## Outward shift of the neighbours, defect formation energy and maximum shift of a host atom of point defects in crystals that contain aluminium

We calculated the outward shift of the neighbours, defect formation energy and maximum shift of a host atom of 13 point defects in crystals that contain aluminium with PET-OMat-S. The calculations used UPET. The table gives the results.

```
crystal,crystal structure,defect,mean outward shift of neighbours (Å),defect formation energy (eV),max. shift of a host atom (Å)
AlGa2InSb4,Pmm2,"Al-on-Ga antisite (site 1 of 2), −2.25% biaxial strain in the (100) plane, cell of 32 atoms",0.0,0.0,0.010
Nb3Al,Pm-3n,"Nb-on-Al antisite, cell of 32 atoms",0.0,0.6,0.017
Al2AsP,Pmn2_1,"As-on-P antisite, cell of 32 atoms",0.1,0.3,0.068
Al2Fe3Mo3C2,P-4m2,"Mo-on-Fe antisite (10-fold site), cell of 30 atoms",0.1,0.5,0.100
Al6GaAs7,R3m,"As-on-Al antisite (site 3 of 6), cell of 42 atoms",0.1,2.1,0.138
AlGaIn4P6,Pm,"Al-on-P antisite (next to 1 Ga and 3 In), cell of 24 atoms",0.1,2.4,0.139
AlBAs2,R3m,"As-on-Al antisite, cell of 28 atoms",0.1,2.0,0.176
ThLuAl6,P-6m2,"Lu-on-Al antisite (12-fold site), cell of 24 atoms",0.0,0.9,0.239
AlSb,wurtzite,"Al vacancy, +2.25% biaxial strain in the (0001) plane, cell of 35 atoms",-0.2,2.2,0.243
Al3In2P5,Imm2,"Al vacancy (site 1 of 2), cell of 29 atoms",-0.1,5.0,0.266
Al3Ga3SbAs5,P3m1,"As vacancy (site 2 of 5), cell of 47 atoms",-0.2,3.7,0.387
AlGaAsN,P3m1,"Ga-on-N antisite, cell of 36 atoms",0.3,1.8,0.390
AlGa2Sb2As,P3m1,"Sb vacancy (next to 3 Al and 1 Ga), cell of 23 atoms",-0.2,2.8,0.844
```

A trend links the two properties. When the defect formation energy is higher, the maximum shift of a host atom is usually larger as well. Compare the Al-on-P antisite in AlGaIn4P6 with the Ga-on-N antisite in AlGaAsN. The defect formation energy of the Al-on-P antisite in AlGaIn4P6 is higher, at 2.4 eV against 1.8 eV. But its maximum shift of a host atom is smaller, at 0.139 Å against 0.390 Å.

The As-on-Al antisite in Al6GaAs7 and the Lu-on-Al antisite in ThLuAl6 also break the trend. The As-on-Al antisite in Al6GaAs7 has the higher defect formation energy (2.1 eV vs. 0.9 eV), yet its maximum shift of a host atom is smaller than that of the Lu-on-Al antisite in ThLuAl6 (0.138 Å vs. 0.239 Å). The highest defect formation energy in the table belongs to the Al vacancy in Al3In2P5 (5.0 eV). The lowest defect formation energy belongs to the Al-on-Ga antisite in AlGa2InSb4 (0.0 eV).